Computed mean nearest-neighbour distance, formation energy and density, crystals that contain molybdenum

For 12 crystals that contain molybdenum, the table gives the mean nearest-neighbour distance, formation energy and density as calculated with PET-MAD-S 1.6 in UPET. The mean atomic mass is not a calculated result. It follows from the formula.

\begin{tabular}{lrrrr}
\hline
crystal & mean nearest-neighbour distance (Å) & formation energy (eV/atom) & density (g/cm³) & mean atomic mass (u) \\
\hline
Mo4C3 (Cmmm) & 2.1401 & -0.04 & 9.0 & 60.0 \\
WMoN (R3m) & 2.1629 & -0.32 & 13.6 & 97.9 \\
HfTi2MoC4 (P2/m) & 2.1810 & -0.81 & 8.1 & 52.3 \\
TaMoCN (P-6m2) & 2.1820 & -0.57 & 11.6 & 75.7 \\
ZrNbMo2N4 (Cmmm) & 2.2006 & -0.82 & 8.3 & 54.0 \\
Hf2MoN3 (P-3m1) & 2.2086 & -1.40 & 12.3 & 82.5 \\
Hf2Mo2CN3 (R-3m) & 2.2141 & -0.94 & 11.2 & 75.4 \\
TaNbMo2As4 (Pm) & 2.5472 & -0.46 & 9.3 & 95.7 \\
W3MoSi8 (Cmmm) & 2.5873 & -0.35 & 9.1 & 72.7 \\
W2MoSiGe5 (C2) & 2.6079 & 0.03 & 10.8 & 95.0 \\
W3Mo2 (Fmmm) & 2.7396 & 0.00 & 15.5 & 148.7 \\
Nb2W3Mo (P3m1) & 2.7656 & -0.04 & 13.9 & 138.9 \\
\hline
\end{tabular}

Of all crystals in the table, W3Mo2 has the highest density (15.5 g/cm³) and HfTi2MoC4 the lowest (8.1 g/cm³). As a rule, where the density is higher, the mean atomic mass is higher too. Compare TaMoCN with TaNbMo2As4: TaMoCN has the higher density, 11.6 g/cm³ against 9.3 g/cm³, while its mean atomic mass of 75.7 u is lower than the 95.7 u of TaNbMo2As4. A larger volume per atom explains why TaNbMo2As4 falls behind TaMoCN in density despite heavier atoms. The volumes per atom are 17.129 Å³ for TaNbMo2As4 and 10.797 Å³ for TaMoCN. On average, the density comes to 12.6 g/cm³ for the 5 crystals that contain tungsten and to 10.0 g/cm³ for the rest. Keep in mind that the calculations do not tell us which of these crystals can be made. Some of them exist only on paper.